The table contains 11 crystals that contain thorium. For each crystal it shows the Young's modulus, elastic constant C12 and density, calculated with PET-OMat-S in UPET.

| crystal | structure | Young's modulus (GPa) | C12 (GPa) | density (g/cm³) |
|---|---|---|---|---|
| ThRu3Si2 | P6/mmm | 262 | 107.91 | 9.880 |
| ThRu2Si2 | I4/mmm | 222 | 146.55 | 9.358 |
| ThAl8Ni4 | I4/mmm | 195 | 59.93 | 5.871 |
| ThRu2Ge2 | I4/mmm | 182 | 139.12 | 10.399 |
| ThAsTe | P4/nmm | 95 | 44.84 | 8.718 |
| ThRu2Sn2 | I4/mmm | 86 | 133.42 | 10.205 |
| ThCo2 | P6/mmm | 83 | 110.40 | 10.844 |
| ThSb2 | P4/nmm | 75 | 66.03 | 8.814 |
| ThPt2Ge2 | P4/nmm | 67 | 114.11 | 13.152 |
| ThBi | CsCl type | 59 | 63.36 | 11.937 |
| ThBi3 | Cu3Au type | 42 | 53.96 | 11.570 |

Among these crystals, the Young's modulus ranges from 42 GPa for ThBi3 to 262 GPa for ThRu3Si2. Crystals with a higher Young's modulus mostly have a lower density. This is a tendency, not a strict rule. ThRu2Ge2 and ThSb2 do not follow this tendency. ThRu2Ge2 has the higher Young's modulus (182 GPa against 75 GPa), but its density is higher (10.399 g/cm³ against 8.814 g/cm³). For the 4 crystals that contain ruthenium, the mean Young's modulus is 188 GPa, compared with 88 GPa for the others.